VASP 6.6.1 calculations with LAK supplied the mean nearest-neighbour distance, band gap and formation energy of the 8 crystals that contain antimony tabulated below.

<table>
<tr><th>crystal</th><th>structure</th><th>mean nearest-neighbour distance (Å)</th><th>band gap (eV)</th><th>formation energy (eV/atom)</th></tr>
<tr><td>InBSb2</td><td>R3m</td><td>2.479</td><td>0.00</td><td>0.34</td></tr>
<tr><td>In4SbAs3</td><td>P-43m</td><td>2.728</td><td>0.00</td><td>-0.40</td></tr>
<tr><td>Y3Sc3FeSbP</td><td>Pm</td><td>2.839</td><td>0.00</td><td>-0.50</td></tr>
<tr><td>PtSb</td><td>rock salt</td><td>2.800</td><td>0.00</td><td>-0.30</td></tr>
<tr><td>Al2SbAs</td><td>P-4m2</td><td>2.567</td><td>1.32</td><td>-0.37</td></tr>
<tr><td>Al3SbAs2</td><td>C222</td><td>2.533</td><td>1.56</td><td>-0.44</td></tr>
<tr><td>SnPbBiSbCl2O4</td><td>Amm2</td><td>2.399</td><td>2.66</td><td>-1.56</td></tr>
<tr><td>B3SbO6</td><td>C2</td><td>1.434</td><td>4.50</td><td>-2.35</td></tr>
</table>

Of the crystals listed, Y3Sc3FeSbP has the largest mean nearest-neighbour distance, 2.839 Å, and B3SbO6 the smallest, 1.434 Å. A larger mean nearest-neighbour distance goes, on the whole, with a smaller band gap. Al2SbAs runs against this tendency: its mean nearest-neighbour distance of 2.567 Å is larger than that of InBSb2 (2.479 Å), yet its band gap, 1.32 eV, is larger than the 0.00 eV of InBSb2.